### Crystals of three elements: calculated band gap, effective electron mass and effective hole mass

For 7 crystals of three elements, the band gap, effective electron mass and effective hole mass were calculated with PBE, using ABINIT. The results are given in the table below.

| crystal | structure | band gap (eV) | electron mass (mₑ) | hole mass (mₑ) |
|---|---|---|---|---|
| Mg3ZnTe4 | P-43m | 1.80 | 0.159 | 0.351 |
| AlGa5N6 | Cm | 2.08 | 0.187 | 0.457 |
| AlAuO2 | R-3m | 0.55 | 0.529 | 0.460 |
| AlGa2N3 | P3m1 | 2.17 | 0.212 | 0.585 |
| CaCN2 | R-3m | 3.59 | 0.622 | 0.875 |
| GeC2O6 | C2 | 4.12 | 0.795 | 2.081 |
| Sc5Al3N8 | P3m1 | 2.95 | 0.360 | 6.766 |

Of all crystals listed, GeC2O6 has the largest band gap (4.12 eV), while AlAuO2 has the smallest (0.55 eV). In most cases, the crystals with a larger effective hole mass are also those with a larger band gap.

An exception is found in AlAuO2 and Mg3ZnTe4: although the effective hole mass of AlAuO2 is larger (0.460 mₑ against 0.351 mₑ), its band gap is smaller than that of Mg3ZnTe4 (0.55 eV against 1.80 eV). For AlGa5N6 and AlAuO2, the effective hole mass is nearly equal (0.457 mₑ and 0.460 mₑ), while the band gap differs markedly (2.08 eV and 0.55 eV).